Below, 11 crystals that contain tungsten with their bulk modulus, maximum zone-centre phonon frequency without LO shift and mean nearest-neighbour distance, each value calculated at the PET-OMat-S level in UPET.

```
crystal          bulk modulus (GPa)  max. phonon at Γ, no LO shift (cm⁻¹)  mean nearest-neighbour distance (Å)
Co2WMoO8 (P2)                 142.4                                   816                                1.902
RuWO4 (P-42_1m)               234.5                                   773                                1.983
RuWN2 (P3m1)                  237.7                                   680                                2.004
TaNbW2C4 (P2/m)               327.3                                   666                                2.203
CrWMoC2 (R3m)                 274.8                                   620                                2.060
Ti2NiWSi4 (Pm)                162.9                                   449                                2.419
ZrHfW2Si4 (Pm)                177.2                                   440                                2.551
WMo2Si6 (C222)                202.8                                   414                                2.564
W2MoSi5Ge (Cm)                202.3                                   413                                2.608
CdW6PbSe6 (P-6)                43.0                                   229                                2.751
Ru12WMo3 (Pmm2)               251.3                                   214                                2.688
```

There is an inverse tendency between maximum zone-centre phonon frequency without LO shift and mean nearest-neighbour distance. Where the maximum zone-centre phonon frequency without LO shift is higher, the mean nearest-neighbour distance is mostly smaller. TaNbW2C4 and CrWMoC2 do not fit the tendency. The maximum zone-centre phonon frequency without LO shift of TaNbW2C4 is higher (666 cm⁻¹ against 620 cm⁻¹), while its mean nearest-neighbour distance is larger (2.203 Å against 2.060 Å). The maximum zone-centre phonon frequency without LO shift of Co2WMoO8 is the highest in the set (816 cm⁻¹), and that of Ru12WMo3 is the lowest (214 cm⁻¹).